# Calculated minimum direct gaps for crystals that contain lanthanum

Here you will find calculated values of the minimum direct gaps for 7 crystals that contain lanthanum. The calculations were done with RS-DDH in VASP. The calculations use structures that had first been relaxed with HSE06. The mean atomic mass depends only on the formula and is listed for reference, not as a calculated result.

```
crystal           structure  minimum direct gap (eV)  mean atomic mass (u)
LaYO3      cubic perovskite                     3.64                    55
LaInO3     cubic perovskite                     4.74                    60
La2MgTiO6               R-3                     5.31                    45
LaAlO3     cubic perovskite                     5.43                    43
La2MgSiO6               R-3                     6.21                    43
La2MgGeO6               R-3                     6.68                    47
La2MgHfO6               R-3                     6.86                    58
```

There is no clear connection between the mean atomic mass and the minimum direct gap among these crystals. The 4 crystals that contain magnesium have a mean minimum direct gap of 6.26 eV, and the others one of 4.60 eV.